We calculated the densities of states near the Fermi level of 13 crystals that contain tellurium. The method was PBEsol, and the program was GPAW 26.7.0. The structures used here come from an earlier relaxation with rVV10. The mean atomic mass needs no calculation. The formula fixes it.

<table>
<tr><th>crystal</th><th>structure</th><th>mean atomic mass (u)</th><th>DOS within 0.2 eV of the Fermi level (states/eV per atom)</th></tr>
<tr><td>Sn2TeSe2S</td><td>P3m1</td><td>93</td><td>0.555</td></tr>
<tr><td>Hf2TeS3</td><td>P3m1</td><td>97</td><td>0.393</td></tr>
<tr><td>Re2TeS3</td><td>P3m1</td><td>99</td><td>0.791</td></tr>
<tr><td>CrTe2</td><td>P-3m1</td><td>102</td><td>0.534</td></tr>
<tr><td>TaCrTe2Se2</td><td>P-6m2</td><td>108</td><td>0.758</td></tr>
<tr><td>Cd3SnTe2Se2</td><td>Pm</td><td>109</td><td>0.265</td></tr>
<tr><td>TaNiTe2Se2</td><td>P-6m2</td><td>109</td><td>0.557</td></tr>
<tr><td>ZrWTe2Se2</td><td>P3m1</td><td>115</td><td>0.351</td></tr>
<tr><td>NbMoTe4</td><td>P-6m2</td><td>117</td><td>0.543</td></tr>
<tr><td>WSnTe2Se2</td><td>P3m1</td><td>119</td><td>0.355</td></tr>
<tr><td>ReWTe2Se2</td><td>P3m1</td><td>131</td><td>0.582</td></tr>
<tr><td>ReMoTe4</td><td>P-6m2</td><td>132</td><td>0.634</td></tr>
<tr><td>PtSnTe4</td><td>P-3m1</td><td>137</td><td>0.516</td></tr>
</table>

Of all crystals here, Re2TeS3 has the highest density of states near the Fermi level. Its value is 0.791 states/eV per atom. The lowest density of states near the Fermi level belongs to Cd3SnTe2Se2, with 0.265 states/eV per atom. We see no clear link between the mean atomic mass and the density of states near the Fermi level in these data.

Compare TaCrTe2Se2 with Cd3SnTe2Se2. Their mean atomic mass is close, 108 u and 109 u. But the density of states near the Fermi level is 0.758 states/eV per atom for TaCrTe2Se2 and 0.265 states/eV per atom for Cd3SnTe2Se2. The density of states near the Fermi level averages 0.669 states/eV per atom over the 3 crystals that contain rhenium. Over the other crystals it averages 0.483 states/eV per atom.